# Minimum direct gaps across a set of crystals of space group Pmn2_1

For this report, 12 crystals of space group Pmn2_1 were studied. Their minimum direct gaps, as calculated with PBE in CP2K, are shown in the table. Before these calculations, the crystal structures were relaxed with PBEsol, which is another method. Unlike the other columns, the mean atomic mass was not calculated in the runs but simply worked out from the formula.

```
crystal    minimum direct gap (eV)  mean atomic mass (u)
SnSiO4                       1.909                    35
OsSnS                        0.931                   114
Li3VO4                       4.088                    17
FeTeS                        0.538                    72
TiSiO4                       1.644                    23
WSnO5                        0.975                    55
CdPbSe2                      0.957                   119
MgHf2CdO6                    3.329                    59
MgCdGe2O6                    1.845                    38
SiGeO4                       2.761                    27
ZrSiO4                       2.539                    31
RuSO                         1.423                    50
```

As a rough trend, the minimum direct gap is smaller for crystals whose mean atomic mass is higher. An exception is MgHf2CdO6: its mean atomic mass is higher than that of TiSiO4 (59 u against 23 u), yet its minimum direct gap is larger (3.329 eV against 1.644 eV). Li3VO4 has the largest minimum direct gap in the table (4.088 eV), while the smallest minimum direct gap belongs to FeTeS (0.538 eV).